# Calculated mean nearest-neighbour distances for crystals of three elements

For 8 crystals of three elements, we calculated the mean nearest-neighbour distances with MACE-MPA-0 in MACE 0.3.16, and the results are collected below. The mean atomic mass is not a calculated result. It follows directly from the chemical formula.

```
crystal   structure  mean nearest-neighbour distance (Å)  mean atomic mass (u)
Zn2AuPd     Heusler                                2.707                 108.5
Sn2TeS           Cm                                3.015                  99.3
KPt2S3         R-3m                                2.515                  87.6
CoMoGe        P-62m                                2.430                  75.8
La2Zr2O7      Fd-3m                                2.189                  52.0
Al2CoNi2       Imm2                                2.411                  46.1
VCoP2      P6_3/mmc                                2.279                  43.0
LiMnO2          R3m                                2.082                  23.5
```

Crystals with a higher mean atomic mass mostly show a larger mean nearest-neighbour distance as well, with some exceptions. Comparing Zn2AuPd and Sn2TeS shows an exception. The mean atomic mass is higher for Zn2AuPd (108.5 u) than for Sn2TeS (99.3 u). The mean nearest-neighbour distance, however, is smaller for Zn2AuPd (2.707 Å) than for Sn2TeS (3.015 Å). In this set, LiMnO2 has the smallest mean nearest-neighbour distance, at 2.082 Å, and Sn2TeS the largest mean nearest-neighbour distance, at 3.015 Å.